## Films with (11-20) faces: electron affinity, ionisation energy and minimum direct gap

The table lists the electron affinity, ionisation energy and minimum direct gap of 10 films with (11-20) faces, which we calculate with LDA in SIESTA. The structures come from a prior relaxation with PBE.

| crystal | crystal structure | film | electron affinity (eV) | ionisation energy (eV) | minimum direct gap (eV) |
|---|---|---|---|---|---|
| CaCN2(11-20) | R-3m | 7.4 Å | 1.510 | 4.77 | 3.458 |
| HfAl2PbO6(11-20) | P-3m1 | 7.0 Å | 3.188 | 4.97 | 1.780 |
| LiNbO3(11-20) | R3c | 10.4 Å | 3.896 | 6.89 | 2.999 |
| Zn3Cd2SeS4(11-20) | R3m | 8.0 Å | 4.268 | 6.33 | 2.063 |
| LiTaO3(11-20) | R3c | 7.8 Å | 4.281 | 7.18 | 2.901 |
| ZnSiN2(11-20) | R3m | 9.3 Å | 4.333 | 5.59 | 1.260 |
| Al5As2P3(11-20) | R3m | 7.9 Å | 4.401 | 5.63 | 1.440 |
| InAlN2(11-20) | P3m1 | 8.3 Å | 4.501 | 5.47 | 0.964 |
| AlGaSbP(11-20) | R3m | 6.2 Å | 4.948 | 5.11 | 0.164 |
| ZnSnO3(11-20) | R3c | 5.4 Å | 5.766 | 6.86 | 1.097 |

The minimum direct gap and the electron affinity run in opposite directions, with a larger minimum direct gap generally going with a smaller electron affinity. The tendency does not hold for LiTaO3(11-20) and HfAl2PbO6(11-20). With a minimum direct gap of 2.901 eV, LiTaO3(11-20) exceeds HfAl2PbO6(11-20) (1.780 eV) in this respect, but its electron affinity of 4.281 eV is larger than that of HfAl2PbO6(11-20), which is 3.188 eV. With 3.458 eV, CaCN2(11-20) tops the table in minimum direct gap, and AlGaSbP(11-20) comes last with 0.164 eV. Crystals that contain aluminium, 4 in number, reach a mean minimum direct gap of 1.087 eV, while the others reach 2.296 eV.